# Computed formation energy, net spin moment per atom and volume per atom of selected crystals that contain molybdenum

6 crystals that contain molybdenum are listed below with their formation energy, net spin moment per atom and volume per atom. All values were calculated with PBEsol in the unnamed plane-wave code. Calculations of this kind say nothing about synthesis. Some of the crystals listed exist only on paper.

| crystal | formation energy (eV/atom) | net moment per atom (μB) | volume per atom (Å³) |
|---|---|---|---|
| CrWMoN3 (R32) | -0.52 | 0.20 | 9.38 |
| Lu2WMoO8 (Immm) | -2.64 | 0.17 | 12.46 |
| Hf3CrMo2N6 (P3m1) | -0.97 | 0.16 | 10.54 |
| Nb2Co7WMo3 (R3m) | -0.11 | 0.13 | 12.59 |
| Cs4MoPbCl12 (R-3m) | -1.48 | 0.10 | 30.45 |
| MnMo (P4/mmm) | 0.13 | 0.00 | 12.98 |

Of all entries, Cs4MoPbCl12 shows the largest volume per atom (30.45 Å³) and CrWMoN3 the smallest volume per atom (9.38 Å³). Where the net spin moment per atom is larger, the volume per atom is usually smaller. Lu2WMoO8 runs against this: its net spin moment per atom is larger than that of Hf3CrMo2N6 (0.17 μB against 0.16 μB), yet its volume per atom is larger (12.46 Å³ against 10.54 Å³). Mean volume per atom: 11.48 Å³ for the 3 crystals that contain tungsten, 17.99 Å³ for the rest.